Entries: 15 crystals of space group R3c. Columns: volume per atom and band gap, as calculated with PBE in SIESTA 5.4.2.

| crystal | volume per atom (Å³) | band gap (eV) |
|---|---|---|
| TiAlO3 | 9.789 | 0.00 |
| MnFeO3 | 10.065 | 0.00 |
| ZnGeO3 | 10.113 | 1.14 |
| TiFeO3 | 10.537 | 0.00 |
| TiZnO3 | 10.628 | 2.95 |
| MgHfO3 | 11.768 | 5.02 |
| HfZnO3 | 11.877 | 3.54 |
| MnSnO3 | 12.403 | 0.00 |
| BiFeO3 | 12.480 | 0.00 |
| CaHgF3 | 17.269 | 0.00 |
| LaBiO3 | 17.676 | 2.91 |
| Ag3SbSe3 | 25.457 | 0.52 |
| K3SbS4 | 29.979 | 2.00 |
| K3SbSe4 | 33.298 | 1.19 |
| K3SbTe4 | 38.957 | 0.17 |

Along K3SbS4 2.00 eV, K3SbSe4 1.19 eV, K3SbTe4 0.17 eV, one element moves down its group and the band gap falls at each step. This table shows no consistent relation between the volume per atom and the band gap. With almost equal volume per atom, 10.537 Å³ for TiFeO3 and 10.628 Å³ for TiZnO3, the two still differ clearly in band gap, at 0.00 eV and 2.95 eV.